This table gives calculated values of the minimum direct gaps for 6 crystals of space group I-4m2. The calculations used evGW0@r2SCAN and were carried out in VASP 6.6.1. Structural relaxation preceded these calculations and was performed with r2SCAN. The mean atomic mass requires no calculation of the crystal, since it is fixed by the chemical formula.

| crystal | mean atomic mass (u) | minimum direct gap (eV) |
|---|---|---|
| AlGa2P3 | 43 | 2.6 |
| Ga3As2P | 65 | 2.0 |
| Al3As2P | 44 | 2.7 |
| AlGa2Sb3 | 89 | 1.3 |
| In3As2P | 88 | 0.6 |
| AlGa2As3 | 65 | 2.0 |

Among the crystals in the table, Al3As2P has the largest minimum direct gap, at 2.7 eV, and In3As2P has the smallest minimum direct gap, at 0.6 eV. Crystals with a larger minimum direct gap generally have a lower mean atomic mass, although the relation is not strict. One deviation concerns Al3As2P and AlGa2P3. The minimum direct gap is larger for Al3As2P, at 2.7 eV against 2.6 eV, but the mean atomic mass of Al3As2P, 44 u, is higher than that of AlGa2P3, 43 u. For the crystals AlGa2P3 2.6 eV, AlGa2As3 2.0 eV, AlGa2Sb3 1.3 eV, related by substitution of one element down a group of the periodic table, each step brings a decrease in the minimum direct gap.